Computed band gaps of some crystals that contain lutetium

The table collects calculated band gaps for 12 crystals that contain lutetium. The method was r2SCAN, and the program VASP 6.6.1. All structures had first been relaxed with PBE, and the calculations were then done on them. The mean atomic mass is not a result of the calculations. It follows directly from the chemical formula.

```
crystal     structure  mean atomic mass (u)  band gap (eV)
LuYBiP            R3m                 126.0          0.000
LaLuO3         I4/mcm                  72.4          3.457
LuTaO4           P2/c                  70.0          4.871
La2LuTaO7        Cmmm                  67.8          3.480
LuYO3        P6_3/mmc                  62.4          3.922
Na2LaLuS4        C2/m                  61.0          2.833
LuScIn2O6       P-3m1                  54.6          2.385
Lu2SiGeO7          Pm                  51.1          4.564
LuFe2O4          C2/m                  50.1          0.366
LuAlO3            R3m                  50.0          4.239
LuSc3AlN5         R3m                  40.7          0.605
LuScSiGeO7         P1                  39.3          5.134
```

There is no obvious connection here between mean atomic mass and band gap. Dividing the table into the 9 crystals that contain oxygen and those that do not gives mean band gap values of 3.602 eV and 1.146 eV respectively.

These calculations cannot tell us whether every crystal listed can be made in practice, and several exist only on paper.